The table below lists the mean nearest-neighbour distance, net spin moment per atom, ionisation energy and electron affinity of 10 single layers, all calculated with PBEsol in the unnamed code.

| crystal | mean nearest-neighbour distance (Å) | net moment per atom (μB) | ionisation energy (eV) | electron affinity (eV) |
|---|---|---|---|---|
| Li3Ga2FeS6 | 2.3157 | 0.417 | 6.3 | 6.1 |
| MgNiCl4 | 2.3949 | 0.333 | 6.7 | 5.5 |
| NiPO3 | 1.6712 | 0.400 | 7.1 | 6.2 |
| MnSb2F12 | 1.9224 | 0.333 | 7.9 | 6.2 |
| CrI3 | 2.6882 | 0.750 | 5.6 | 4.4 |
| CrOF | 1.9462 | 1.000 | 6.1 | 5.2 |
| MnCl2 | 2.5095 | 1.667 | 6.1 | 4.6 |
| CrIBr2 | 2.5309 | 0.750 | 5.9 | 4.5 |
| CrClO | 2.0788 | 1.000 | 5.5 | 4.9 |
| CrIO | 2.1952 | 1.000 | 4.6 | 4.4 |

The ionisation energy generally moves against the net spin moment per atom. Crystals with a larger net spin moment per atom mostly show a lower ionisation energy, even if not all of them do. Not every crystal fits. CrOF has a net spin moment per atom of 1.000 μB and CrI3 one of 0.750 μB, so the net spin moment per atom of CrOF is larger. Yet the ionisation energy of CrOF is higher: 6.1 eV against 5.6 eV.